Computed minimum direct gap and volume per atom of crystals of space group Cmcm

For 15 crystals of space group Cmcm, the minimum direct gap and volume per atom were computed at the r2SCAN level with the unnamed code. The values are given in the table.

| crystal | minimum direct gap (eV) | volume per atom (Å³) |
|---|---|---|
| Na2MoO4 | 4.9 | 14.85 |
| RbHO | 3.9 | 16.88 |
| CaTeO4 | 3.3 | 15.27 |
| Li2CrO4 | 2.8 | 10.66 |
| KAuS | 2.6 | 27.58 |
| SnPbO3 | 2.6 | 14.10 |
| TlGeI3 | 2.0 | 37.26 |
| Ti3N2O3 | 1.9 | 11.42 |
| NaY2CuS4 | 1.2 | 21.61 |
| Cu2O | 1.2 | 13.07 |
| NiPbO2 | 1.0 | 15.42 |
| CaCo2O4 | 1.0 | 9.43 |
| BaNiO2 | 0.8 | 15.68 |
| VBiSe4 | 0.7 | 31.31 |
| Tl2PbO3 | 0.4 | 19.55 |

Within this set of crystals, the minimum direct gap showed no clear dependence on the volume per atom. A close match in volume per atom between CaTeO4 (15.27 Å³) and NiPbO2 (15.42 Å³) was not reflected in the minimum direct gap, which was 3.3 eV and 1.0 eV, respectively.